## Computed density and band gap of crystals that contain tellurium

For 10 crystals that contain tellurium, we calculated the density and band gap with PBEsol, using VASP. The results are given below.

| crystal | structure | density (g/cm³) | band gap (eV) |
|---|---|---|---|
| GeTe2 | rutile | 6.10 | 0.00 |
| Ag4Te3 | R-3m | 8.24 | 0.00 |
| Pd4Sb4Te3Se | R3 | 8.39 | 0.00 |
| Sb4TeSe | P-3m1 | 6.69 | 0.00 |
| RbSmTe2 | R-3m | 5.37 | 0.00 |
| Ge2PbTe3 | P-3m1 | 7.20 | 0.35 |
| ZnCdTe2 | Pmn2_1 | 5.81 | 0.83 |
| LiGaTeS | Aem2 | 4.04 | 0.91 |
| Zn3Te2S | I-4m2 | 5.39 | 1.02 |
| SiTe2O6 | P2_1/c | 5.15 | 3.51 |

Where the band gap is larger, the density is usually lower. The trend does not hold for Ge2PbTe3 and RbSmTe2. Although the band gap of Ge2PbTe3 is larger (0.35 eV compared with 0.00 eV), its density is higher, at 7.20 g/cm³ against 5.37 g/cm³.